Calculated volume per atom and density of crystals that contain copper

For 11 crystals that contain copper, we calculated the volume per atom and density with LDA, using VASP, and the results are collected in the table below. The mean atomic mass is included for reference and is obtained from the formula alone, not from the calculations.

```
crystal	mean atomic mass (u)	volume per atom (Å³)	density (g/cm³)
Ti3AlCu2 (Pmmn)	50	14.1	5.9
TaCuO3 (R-3c)	58	10.7	9.1
TiAlCu (half-Heusler)	46	15.4	5.0
YCu5 (P6/mmm)	68	13.8	8.1
Li2CuO2 (Imm2)	22	9.8	3.7
In2CuAsS2 (I-4m2)	72	22.5	5.3
Cu3Au3Sn2 (Amm2)	127	16.2	13.1
Mg4CdCuO6 (P2/m)	31	9.8	5.2
Ni2Cu3Ag (Pm)	69	11.5	10.0
CuAsTe (Pnma)	89	23.6	6.2
Cu2Se (antifluorite)	69	15.1	7.5
```

Among these crystals, Cu3Au3Sn2 has the highest density at 13.1 g/cm³, while Li2CuO2 has the lowest at 3.7 g/cm³. The mean atomic mass and the density largely move together, so a higher mean atomic mass mostly comes with a higher density.

An exception is In2CuAsS2: its mean atomic mass is higher than that of TaCuO3 (72 u against 58 u), yet its density is lower (5.3 g/cm³ against 9.1 g/cm³). Although the atoms of In2CuAsS2 are heavier, it is the less dense of the two, because they take up more room, with a volume per atom of 22.5 Å³ against 10.7 Å³ for TaCuO3. The same kind of exception also appears for CuAsTe and Ni2Cu3Ag, where the higher mean atomic mass belongs to CuAsTe (89 u against 69 u) and yet the density of CuAsTe is lower, at 6.2 g/cm³ compared with 10.0 g/cm³ for Ni2Cu3Ag. The atoms of CuAsTe take up more space than those of Ni2Cu3Ag, at 23.6 Å³ compared with 11.5 Å³, and this outweighs their greater mass, making CuAsTe the less dense crystal.